For 8 films with (110) faces, we calculated the minimum direct gap, surface energy and mean nearest-neighbour distance with PBEsol as implemented in VASP.

<table>
<tr><th>crystal</th><th>crystal structure</th><th>film</th><th>minimum direct gap (eV)</th><th>surface energy (J/m²)</th><th>mean nearest-neighbour distance (Å)</th></tr>
<tr><td>Si2N2O(110)</td><td>Cmc2_1</td><td>9.4 Å</td><td>3.836</td><td>1.947</td><td>1.66</td></tr>
<tr><td>InAlN2(110)</td><td>I-42d</td><td>6.6 Å</td><td>1.321</td><td>1.905</td><td>1.90</td></tr>
<tr><td>TiRuTe(110)</td><td>half-Heusler</td><td>10.7 Å</td><td>0.255</td><td>1.516</td><td>2.53</td></tr>
<tr><td>BSb(110)</td><td>zinc blende</td><td>3.7 Å</td><td>1.630</td><td>1.102</td><td>2.19</td></tr>
<tr><td>ScAlGaN3(110)</td><td>I4mm</td><td>6.5 Å</td><td>1.487</td><td>1.073</td><td>2.03</td></tr>
<tr><td>MgGeAs2(110)</td><td>I-42d</td><td>10.6 Å</td><td>0.892</td><td>0.652</td><td>2.45</td></tr>
<tr><td>TiO2(110)</td><td>rutile</td><td>6.5 Å</td><td>2.366</td><td>0.438</td><td>1.85</td></tr>
<tr><td>Na3Cu2F5(110)</td><td>I4/mmm</td><td>4.8 Å</td><td>1.050</td><td>0.088</td><td>2.03</td></tr>
</table>

A larger mean nearest-neighbour distance generally goes with a smaller minimum direct gap, although not in every case. The tendency does not hold for BSb(110) and InAlN2(110). Although BSb(110) has a larger mean nearest-neighbour distance, 2.19 Å compared with 1.90 Å, its minimum direct gap of 1.630 eV is larger than the 1.321 eV of InAlN2(110). Separating the 3 crystals that contain nitrogen from the rest gives mean minimum direct gap values of 2.215 eV and 1.239 eV, respectively.